# The volume per atom and density of crystals of three elements from calculation

Collected below are the volume per atom and density of 16 crystals of three elements, obtained from PBE calculations carried out with VASP. The column for mean atomic mass stands apart from the others, being derived from the formula rather than calculated.

```
crystal,structure,mean atomic mass (u),volume per atom (Å³),density (g/cm³)
Pd2Bi2Te,R-3m,151.68,25.6,9.82
TaHg2P3,P6/mmm,112.51,20.4,9.14
GaWTe3,P4/mmm,127.27,25.5,8.28
Zr2Pd2Te3,P-3m1,111.16,23.5,7.85
Ga3IrRu,P6/mmm,100.49,22.0,7.58
InCd4O,P6/mmm,96.74,22.4,7.19
NbVTe4,Cmmm,109.04,26.7,6.79
InFe2B,P4/mmm,59.33,14.6,6.75
Be3CdSe4,P4/mmm,56.92,18.1,5.22
ErAlF2,P4/mmm,58.06,20.2,4.78
RbYSi2,P4/mmm,57.64,28.4,3.37
SrScH6,Pm-3,17.33,9.0,3.20
Ti2BN3,P-62m,24.76,13.5,3.04
AlB2P3,P4/mmm,23.59,15.7,2.49
K3HF4,Pmmm,24.29,17.7,2.28
KNaBe3,P4mm,17.82,19.1,1.55
```

Within this set, RbYSi2 shows the largest volume per atom and SrScH6 the smallest. Crystals with a larger volume per atom tend to have a higher mean atomic mass as well. Counter to this trend, the volume per atom of RbYSi2 (28.4 Å³) is larger than that of TaHg2P3 (20.4 Å³), and yet the mean atomic mass of RbYSi2 (57.64 u) is lower than that of TaHg2P3 (112.51 u). Another departure concerns KNaBe3, whose volume per atom of 19.1 Å³ is larger than the 14.6 Å³ of InFe2B. Even so, the mean atomic mass of KNaBe3 (17.82 u) is lower than that of InFe2B (59.33 u). Of the crystals listed, 4 contain tellurium. Their mean volume per atom is 25.3 Å³, against 18.4 Å³ for the remainder. Despite an almost equal volume per atom, 20.4 Å³ for TaHg2P3 and 20.2 Å³ for ErAlF2, the two crystals show a distinctly different mean atomic mass: 112.51 u and 58.06 u, respectively. Slightly too large volumes, and therefore slightly too low densities, are usual for PBE.